We calculated the volume per atom, density and maximum atomic spin moment of 8 crystals that contain titanium. The method was AM05. The calculations ran in VASP.

| crystal | volume per atom (Å³) | density (g/cm³) | max. spin moment of an atom (μB) |
|---|---|---|---|
| TiTaO4 (P-42_1m) | 11.18 | 7.2 | 0.6 |
| TiAl (WC type) | 16.20 | 3.8 | 0.0 |
| Ti3Cu4 (I4/mmm) | 13.47 | 7.0 | 0.2 |
| TiSi2 (fluorite) | 16.80 | 3.4 | 0.1 |
| TiNbAl2Co4 (P4/mmm) | 12.35 | 7.2 | 0.7 |
| TiVO4 (I-4m2) | 11.05 | 4.1 | 0.9 |
| TiAg3 (P6_3/mmc) | 16.64 | 9.3 | 0.6 |
| TiCo3 (Cu3Au type) | 11.10 | 8.4 | 0.9 |

The volume per atom of TiSi2 is 16.80 Å³, close to the 16.64 Å³ of TiAg3. Yet the maximum atomic spin moment of TiSi2 is 0.1 μB, while that of TiAg3 is 0.6 μB. Crystals with a larger volume per atom mostly have a smaller maximum atomic spin moment. The tendency does not hold for TiAg3 and Ti3Cu4. The volume per atom of TiAg3 is 16.64 Å³, that of Ti3Cu4 is 13.47 Å³. The maximum atomic spin moment of TiAg3 is 0.6 μB, that of Ti3Cu4 is 0.2 μB, so it is larger for TiAg3.